Using GPAW 26.7.0, I obtained the formation energy and band gap of 13 crystals that contain oxygen at the PBEsol level. These calculated values are listed in the table. The mean atomic mass follows from the formula and does not depend on the calculations.

\begin{tabular}{lrrr}
\hline
crystal & formation energy (eV/atom) & mean atomic mass (u) & band gap (eV) \\
\hline
LaAlO3 (R-3c) & -3.381 & 43 & 3.96 \\
Hf2TiO6 (Immm) & -3.265 & 56 & 1.70 \\
LaLuTa2O8 (C2) & -3.249 & 67 & 3.89 \\
Zr3SiO8 (Pmm2) & -3.132 & 36 & 2.70 \\
Mg3Zr2O7 (Cmc2\_1) & -3.044 & 31 & 4.38 \\
BaNbO3 (P6\_3/mmc) & -2.856 & 56 & 0.00 \\
SrAl2SnO6 (I-42m) & -2.519 & 36 & 0.96 \\
MgHgSi2O6 (R3) & -2.207 & 38 & 2.16 \\
W3MoO12 (I4mm) & -2.128 & 52 & 0.31 \\
MnGeO3 (R3c) & -1.472 & 35 & 0.00 \\
AlFeAs2O6 (C2/m) & -1.296 & 33 & 0.00 \\
TaInN2O (C2/m) & -0.963 & 68 & 0.61 \\
TeO2 (rutile) & -0.893 & 53 & 0.00 \\
\hline
\end{tabular}

Of the crystals in the table, TeO2 has the highest formation energy, -0.893 eV/atom, and LaAlO3 has the lowest, -3.381 eV/atom. Crystals with a larger band gap tend to have a lower formation energy, although the trend is not strict. This does not hold for TaInN2O and BaNbO3. Although TaInN2O has the larger band gap (0.61 eV against 0.00 eV), its formation energy (-0.963 eV/atom) is higher than that of BaNbO3 (-2.856 eV/atom). Calculations with PBEsol typically yield band gaps that fall short of experimental values.